For this exercise, the effective electron mass and minimum direct gap of 14 crystals of three elements were calculated with optB86b-vdW, using VASP, and collected in the table below. All crystal structures had been relaxed beforehand with PBE. We obtained the mean atomic mass from the formula of each crystal, not from the calculations.

```
crystal          electron mass (mₑ)  mean atomic mass (u)  minimum direct gap (eV)
Si3SnO8 (P-4)                  0.79                  27.6                     3.81
Sc4GaN5 (R3m)                  0.31                  32.0                     2.38
YAlO3 (R32)                    0.49                  32.8                     4.27
NaNbO3 (R3c)                   1.04                  32.8                     2.85
KYF4 (R-3m)                    0.56                  34.0                     7.12
SnSiO4 (P2_1)                  0.58                  35.1                     2.57
AlInO3 (R32)                   0.26                  38.0                     2.63
Zr3HfO8 (Pmmm)                 0.85                  48.3                     3.38
Y4GaN5 (R3m)                   0.21                  49.5                     1.25
Zr2HfO6 (P-3m1)                0.91                  50.8                     3.70
SnTe2O6 (Pa-3)                 0.49                  52.2                     3.26
TaSbO5 (I4mm)                  0.94                  54.7                     1.85
TaSbO4 (Cmmm)                  0.46                  61.1                     1.01
AlBi3O6 (R3)                   1.46                  75.0                     2.53
```

Knowing the minimum direct gap of a crystal in this set did not tell us much about its effective electron mass. The effective electron mass was largest for AlBi3O6 and smallest for Y4GaN5, with values of 1.46 mₑ and 0.21 mₑ.